The Debye temperature, longitudinal speed of sound and formation energy of crystals that contain phosphorus

The table below lists the Debye temperature, longitudinal speed of sound and formation energy of 8 crystals that contain phosphorus, all calculated with MACE-MPA-0 in MACE.

\begin{tabular}{lrrr}
\hline
crystal & elastic Debye temperature (K) & longitudinal speed of sound (km/s) & formation energy (eV/atom) \\
\hline
K2MnPI (Ima2) & 150.1 & 3.01 & -0.574 \\
CsTi2P2 (I4/mmm) & 241.3 & 3.86 & -0.804 \\
BaPd2P2 (I4/mmm) & 273.2 & 4.49 & -0.760 \\
Al4SbAs2P (I-4) & 363.1 & 5.90 & -0.413 \\
Y3As2P (Immm) & 367.0 & 5.44 & -1.581 \\
LaMgPO (R-3m) & 407.1 & 5.94 & -2.111 \\
Ga2BP3 (P3m1) & 428.6 & 6.22 & -0.167 \\
Zn2AlPN4 (I-4) & 634.0 & 7.54 & -0.698 \\
\hline
\end{tabular}

- Looking at the Debye temperature, the two ends of the range are Zn2AlPN4 at 634.0 K and K2MnPI at 150.1 K.
- Broadly speaking, the Debye temperature and the longitudinal speed of sound rise together, though there are some exceptions.
- One exception concerns Y3As2P and Al4SbAs2P. The Debye temperature is higher for Y3As2P (367.0 K) than for Al4SbAs2P (363.1 K), while the longitudinal speed of sound of Y3As2P, at 5.44 km/s, is lower than that of Al4SbAs2P, at 5.90 km/s.